Below are the elastic constant C44, transverse speed of sound and mean nearest-neighbour distance for 7 crystals that contain hafnium. All values are my own calculations, done with PBEsol in VASP 6.6.1.

| crystal | C44 (GPa) | transverse speed of sound (km/s) | mean nearest-neighbour distance (Å) |
|---|---|---|---|
| RbHf2AlO6 (P4/mmm) | 50 | 3.60 | 2.0233 |
| RbHf2GaO6 (P4/mmm) | 50 | 3.42 | 2.0635 |
| RbHf2InO6 (P4/mmm) | 48 | 3.25 | 2.1477 |
| ZrHfB2 (P4/mmm) | 52 | 3.18 | 2.4121 |
| SrHfS3 (cubic perovskite) | 29 | 2.84 | 2.6596 |
| HfOs (CsCl type) | 114 | 2.63 | 2.7881 |
| HfIr (P4/mmm) | 72 | 1.93 | 2.8166 |

The order by mean nearest-neighbour distance is the order by transverse speed of sound turned around, for every crystal in the table. I get the highest transverse speed of sound for RbHf2AlO6, at 3.60 km/s, and the lowest transverse speed of sound for HfIr, at 1.93 km/s.